Table of crystals of space group P4_2/mnm with their density and lattice parameter a

Each row of the table belongs to one of 11 crystals of space group P4_2/mnm and shows its density and lattice parameter a, as the unnamed code calculates them with HSE06.

| crystal | density (g/cm³) | a (Å) |
|---|---|---|
| VO2 | 4.7 | 4.53 |
| ZrO2 | 5.3 | 4.85 |
| AlN | 3.2 | 5.28 |
| TaO2 | 10.1 | 4.96 |
| GaN | 5.8 | 5.47 |
| TiO2 | 4.3 | 4.58 |
| TiS2 | 3.2 | 5.85 |
| NbO2 | 6.0 | 4.94 |
| BeO | 2.9 | 4.60 |
| ScN | 3.3 | 5.76 |
| MoO2 | 6.3 | 4.62 |

The lowest density belongs to BeO (2.9 g/cm³), the highest density to TaO2 (10.1 g/cm³). The density does not follow the lattice parameter a in any clear way here.